The table lists band gap and effective hole mass for 11 crystals of space group Cmc2_1, calculated with PBE in CP2K 2026.2. The structures used here were relaxed with PBEsol in advance. The mean atomic mass is not a calculated result. It follows from the formula.

| crystal | mean atomic mass (u) | band gap (eV) | hole mass (mₑ) |
|---|---|---|---|
| Ta2NbN5 | 65.61 | 1.0 | 0.6 |
| RbYCdAs2 | 87.33 | 0.8 | 0.4 |
| Ga2InN3 | 49.38 | 1.0 | 0.3 |
| TaNb2N5 | 54.60 | 0.9 | 0.6 |
| GeSb2O5 | 49.52 | 2.2 | 2.2 |
| Rb2S3 | 53.42 | 1.3 | 2.7 |
| Si2As2O | 44.40 | 1.1 | 0.6 |
| K2S3 | 34.88 | 1.3 | 2.2 |
| Si2P2O | 26.82 | 1.3 | 0.7 |
| Cs2VAgO4 | 61.08 | 2.8 | 4.2 |
| Cs2S3 | 72.40 | 1.4 | 3.1 |

Band gap ranges from 0.8 eV for RbYCdAs2 to 2.8 eV for Cs2VAgO4. By and large, the crystals with the larger band gap are also those with the larger effective hole mass. Ga2InN3 and TaNb2N5 break the pattern. The band gap of Ga2InN3 is larger (1.0 eV against 0.9 eV), but its effective hole mass is smaller (0.3 mₑ against 0.6 mₑ). The 4 crystals that contain oxygen have a mean band gap of 1.9 eV. The others average 1.1 eV.

With PBE, calculated band gaps tend to be smaller than measured ones.